## Computed distance to the site's neighbours, maximum gap near the Fermi level and change in volume per atom of point defects in crystals that contain cadmium

The table lists distance to the site's neighbours, maximum gap near the Fermi level and change in volume per atom for 15 point defects in crystals that contain cadmium. I calculated all values with PBEsol in GPAW 26.7.0.

```
crystal      crystal structure                                                              defect  mean distance to neighbours (Å)  max. gap near the Fermi level (eV)  change in volume (%)
Cd6SeS5                     Cm                                          Zn-doped, cell of 36 atoms                             2.39                                 1.0                  −1.3
ZnCd2SeS2                 Imm2                                           P-doped, cell of 30 atoms                             2.40                                 1.0                  −0.9
CdSe               zinc blende                                          Al-doped, cell of 32 atoms                             2.45                                 0.5                  −0.3
Cd4Se3S                     Pm                                                            8.33% As                             2.57                                 0.5                  −0.2
CdS                zinc blende                                          In-doped, cell of 32 atoms                             2.52                                 0.9                   1.1
CdS2                      Pa-3                                                            6.25% Cl                             2.63                                 1.1                   0.8
Mg3ZnCd2Se6                 Cm                                                             16.7% P                             2.51                                 1.1                  −1.3
CdAs2O6                  P-31m                                          Ge-doped, cell of 27 atoms                             1.90                                 2.1                  −0.2
CdCu2SnTe4               I-42m                                                             6.25% S                             2.42                                 0.2                  −2.0
Cd2SeS                    P3m1                                                            6.25% Ga                             2.46                                 0.5                  −0.1
MgCdTe2                    R3m  In-doped, −2% biaxial strain in the (0001) plane, cell of 28 atoms                             2.89                                 1.0                   1.3
ZnCd3Se4                 P-43m                                          Ag-doped, cell of 32 atoms                             2.58                                 0.5                   0.7
MgCdTeS                    R3m                                          In-doped, cell of 28 atoms                             2.69                                 0.6                   1.2
Zn2CdHgS4                 P3m1                  6.25% As, +2.4% biaxial strain in the (0001) plane                             2.47                                 0.6                   0.6
Sc2CdS4                 spinel                                          Cu-doped, cell of 28 atoms                             2.32                                 0.6                  −2.7
```

The change in volume per atom and the distance to the site's neighbours tend to rise together in this table. One exception: Ge-doped CdAs2O6 has a larger change in volume per atom than Mg3ZnCd2Se6 with 16.7% P, −0.2 % against −1.3 %, but its distance to the site's neighbours is smaller, 1.90 Å against 2.51 Å. In-doped MgCdTe2 has the largest distance to the site's neighbours in the table, 2.89 Å. Ge-doped CdAs2O6 has the smallest, 1.90 Å. Crystals that contain magnesium (3 of them) show a mean distance to the site's neighbours of 2.70 Å. The others show 2.43 Å.